Maximum zone-centre phonon frequency without LO shift, volume per atom and elastic constant C12 in a set of crystals that contain gallium

The table below lists the maximum zone-centre phonon frequency without LO shift, volume per atom and elastic constant C12 of 10 crystals that contain gallium, calculated with PET-OMat-S in UPET 0.3.1.

| crystal | structure | max. phonon at Γ, no LO shift (cm⁻¹) | volume per atom (Å³) | C12 (GPa) |
|---|---|---|---|---|
| Al4GaN5 | R3m | 820 | 10.873 | 105.4 |
| GaInN2 | P-4m2 | 589 | 13.813 | 46.8 |
| GaFe3Bi | R-3m | 237 | 15.584 | 63.9 |
| GaCuPt | half-Heusler | 220 | 16.198 | 132.7 |
| Y2Ga8Cu | P4/mmm | 210 | 18.958 | 41.0 |
| GaBSbP3 | P3m1 | 632 | 19.983 | 24.5 |
| Lu6AlGaC2 | P4/mmm | 539 | 21.150 | 28.9 |
| Ga7Sb6P | R3m | 325 | 28.668 | 27.5 |
| Al2GaInSb4 | P-4m2 | 316 | 31.664 | 17.0 |
| GaIn2BBi4 | P3m1 | 418 | 33.682 | 26.9 |

Among the entries, GaCuPt has the highest elastic constant C12, at 132.7 GPa, and Al2GaInSb4 has the lowest elastic constant C12, at 17.0 GPa. Crystals with a higher elastic constant C12 tend to have a smaller volume per atom, although the relation is not strict. The trend does not hold for all pairs. The elastic constant C12 of GaCuPt is higher than that of GaInN2 (132.7 GPa against 46.8 GPa), but its volume per atom is larger (16.198 Å³ against 13.813 Å³). The comparison between Ga7Sb6P and GaBSbP3 yields an additional exception, since Ga7Sb6P combines the higher elastic constant C12 (27.5 GPa versus 24.5 GPa) with a volume per atom that is larger than that of GaBSbP3 (28.668 Å³ versus 19.983 Å³). The 3 crystals that contain antimony have a mean elastic constant C12 of 23.0 GPa, compared with 63.7 GPa for the remaining ones.